For 13 crystals that contain tungsten, we calculated the mean nearest-neighbour distance and effective hole mass with r2SCAN+D3(BJ), using VASP. The results are collected in the table.

```
crystal      structure  mean nearest-neighbour distance (Å)  hole mass (mₑ)
W2TeSe3           C2/m                                 2.56             1.0
W3MoTe2Se5S         Pm                                 2.53             1.0
W4Se7S              Cm                                 2.49             0.8
W2Se3S          Pmc2_1                                 2.47             0.8
WMoSe2S2         P-3m1                                 2.45             1.1
WSeS                Pm                                 2.45             0.7
W4Se3S5             Pm                                 2.43             0.7
W2Mo2SeS7           Pm                                 2.41             0.7
WS2                R3m                                 2.41             0.6
WS2           P6_3/mmc                                 2.41             0.6
W3MoS8            Imm2                                 2.40             0.7
WMoS4               Cm                                 2.40             0.7
WMoS4             Pmmn                                 2.40             0.7
```

In most cases, the crystals whose effective hole mass is larger are also those whose mean nearest-neighbour distance is larger. One exception is W3MoS8, whose effective hole mass of 0.7 mₑ is larger than the 0.6 mₑ of WS2 (R3m), whilst its mean nearest-neighbour distance, 2.40 Å, is smaller than 2.41 Å. WMoS4 (Cm) is another exception. Its effective hole mass of 0.7 mₑ is larger than the value of 0.6 mₑ for WS2 (P6_3/mmc), yet its mean nearest-neighbour distance, 2.40 Å, is smaller than that of WS2 (P6_3/mmc) (2.41 Å).